**Lattice parameter a and density in crystals with the cubic perovskite structure, calculated values**

For 10 crystals with the cubic perovskite structure, the table gives the lattice parameter a and density as calculated with PBE using VASP.

```
crystal  a (Å)  density (g/cm³)
LaNbF3    4.35              5.8
SrErAs3   5.37              5.1
NbNiTe3   5.39              5.7
ZrCrSb3   5.53              5.0
TmZnS3    4.69              5.3
TlRuS3    4.71              6.4
ScBiTe3   5.54              6.2
KAlAs3    5.01              3.8
CuAuS3    4.56              6.3
LiSnF3    4.66              3.0
```

- The lattice parameter a ranges from 4.35 Å for LaNbF3 to 5.54 Å for ScBiTe3.
- In this table, the lattice parameter a and the density show no clear relation.
- For TmZnS3 and LiSnF3, the lattice parameter a is close, at 4.69 Å and 4.66 Å. The density, at 5.3 g/cm³ and 3.0 g/cm³, is not.
- The 3 crystals that contain sulfur have a mean lattice parameter a of 4.65 Å. The others average 5.12 Å.